# Calculated density and formation energy of crystals of three elements

For 10 crystals of three elements, the density and formation energy were calculated with PET-OMat-S in UPET. The results are given in the following table.

| crystal | density (g/cm³) | formation energy (eV/atom) |
|---|---|---|
| In5As3P2 (R3m) | 5.042 | -0.2255 |
| KAgBr3 (R3c) | 4.132 | -0.9920 |
| K2BrCl (P4/mmm) | 2.277 | -1.9784 |
| In7As6P (R3) | 5.220 | -0.2325 |
| AlCuAg2 (Cm) | 8.186 | -0.0626 |
| CoNi2Cu (P3m1) | 9.014 | 0.0498 |
| MnCo3Ni (R3m) | 8.894 | 0.0358 |
| ZrSeS (Imma) | 4.434 | -1.4476 |
| ZnCdSe2 (P6_3mc) | 5.219 | -0.6421 |
| TaInS2 (P6_3/mmc) | 6.966 | -0.8762 |

In general, crystals with a higher density also have a higher formation energy, although the relation is not strict. This does not hold for TaInS2 and In5As3P2. The density is 6.966 g/cm³ for TaInS2 and 5.042 g/cm³ for In5As3P2, whereas the formation energy is -0.8762 eV/atom for TaInS2 and -0.2255 eV/atom for In5As3P2, so that the formation energy of TaInS2 is lower. At 9.014 g/cm³, the density of CoNi2Cu is the highest in this set. That of K2BrCl, at 2.277 g/cm³, is the lowest.